The table below collects the calculated band gap and mean nearest-neighbour distance of 10 crystals of three elements, obtained with rev-vdW-DF2 in VASP.

```
crystal	band gap (eV)	mean nearest-neighbour distance (Å)
Ti2SiGe (Pmmm)	0.000	2.6203
Si7SnC4 (P3m1)	0.000	1.9976
Y2ZnS4 (spinel)	0.619	2.4896
GaCuO2 (R3m)	0.000	1.9017
Cd3GeO4 (Cm)	0.000	2.1022
ZrHfSe4 (P-3m1)	0.226	2.6853
Ga2PF (R3m)	0.870	2.3059
B2CS (P3m1)	1.381	1.7074
MgPbSe2 (R3m)	1.401	2.6678
NbRuSe4 (P-6m2)	0.000	2.5532
```

Within this set, knowing the mean nearest-neighbour distance gives no clear indication of the band gap. For ZrHfSe4 and MgPbSe2, the mean nearest-neighbour distance is close (2.6853 Å and 2.6678 Å), whereas the band gap is not (0.226 eV and 1.401 eV).